**Sheets that contain tantalum and their work function, energy above the bulk and density of states near the Fermi level**

The table below holds 7 sheets that contain tantalum. Its columns give the work function, energy above the bulk and density of states near the Fermi level. The values come from calculations with PBE+D3(BJ) in VASP.

| crystal | form | work function (eV) | energy above the bulk (J/m²) | DOS within 0.2 eV of the Fermi level (states/eV per atom) |
|---|---|---|---|---|
| TaW3S8 | 2 layers | 5.684 | 0.62 | 0.31 |
| TaNbPdS6 | single layer | 5.582 | 0.52 | 0.16 |
| Ta2ReMoS8 | single layer | 5.431 | 0.56 | 0.35 |
| ZrHf2TaSe8 | single layer | 4.999 | 0.48 | 0.31 |
| TaNb2Se6 | single layer | 4.936 | 0.64 | 0.66 |
| Ta3Br8 | single layer | 4.053 | 0.32 | 0.50 |
| TaIN | single layer | 3.453 | 0.66 | 0.58 |

The largest work function in the table is that of TaW3S8. The smallest is that of TaIN. Look at the work function and the density of states near the Fermi level side by side. Where the work function is larger, the density of states near the Fermi level is mostly lower. Compare TaW3S8 with TaNbPdS6. The work function of TaW3S8 is larger, 5.684 eV against 5.582 eV. But the density of states near the Fermi level of TaW3S8 is higher, 0.31 states/eV per atom against 0.16 states/eV per atom. ZrHf2TaSe8 and TaNb2Se6 are a useful pair. They share nearly the same work function (4.999 eV and 4.936 eV). Yet their density of states near the Fermi level is clearly different (0.31 states/eV per atom and 0.66 states/eV per atom). Among the crystals that contain sulfur, 3 in all, the mean work function is 5.566 eV. Among the remaining ones it is 4.360 eV.